**Formation energy and lattice parameter b computed for crystals of space group Pnma**

The table listed the formation energy and lattice parameter b of 11 crystals of space group Pnma, calculated with AM05 in SIESTA 5.4.2.

| crystal | formation energy (eV/atom) | b (Å) |
|---|---|---|
| HfPtSi | -1.1944 | 3.8666 |
| HfTaSi | -0.7731 | 3.5611 |
| AgAuS | 0.1225 | 4.4406 |
| HfPdSi | -1.0457 | 3.8447 |
| HfMoSi | -0.7744 | 3.4463 |
| TiTaSi | -0.6623 | 3.4169 |
| CsPbBr3 | -1.4875 | 4.6273 |
| CuAgS | -0.0490 | 3.9740 |
| PdSi | -0.6013 | 3.4053 |
| PtSi | -0.7002 | 3.5868 |
| ZrTaSi | -0.8085 | 3.5953 |

Between the formation energy and the lattice parameter b, the table revealed no consistent tendency. Down the group, the formation energy did not change in one direction throughout: TiTaSi -0.6623 eV/atom, ZrTaSi -0.8085 eV/atom, HfTaSi -0.7731 eV/atom.